The following table covers 7 point defects in crystals that contain bismuth. The maximum gap near the Fermi level and maximum atomic spin moment given there were calculated in VASP 6.6.1 with HSEsol. The structures were not relaxed in these calculations but had been relaxed with PBE before.

```
crystal     crystal structure                                      defect  max. gap near the Fermi level (eV)  max. spin moment of an atom (μB)
Bi2Te2Se                    –  Bi-on-Se antisite, sheet, cell of 35 atoms                                0.55                             0.291
Bi2Te2S                     –  Te-on-Bi antisite, sheet, cell of 35 atoms                                1.00                             0.072
Cs2AgBiCl6              Fm-3m                  Si-doped, cell of 40 atoms                                2.61                             0.262
BiFeO3                    R3c         Fe-on-Bi antisite, cell of 30 atoms                                2.48                             4.194
Bi2Se3                      –         Bi vacancy, sheet, cell of 34 atoms                                1.28                             0.228
BiSbSe3                     –                               25% Mn, sheet                                0.90                             4.194
KBiS2                    R-3m          Bi-on-K antisite, cell of 28 atoms                                1.67                             0.000
```

Across these crystals, the maximum atomic spin moment and the maximum gap near the Fermi level vary without any clear relation to each other.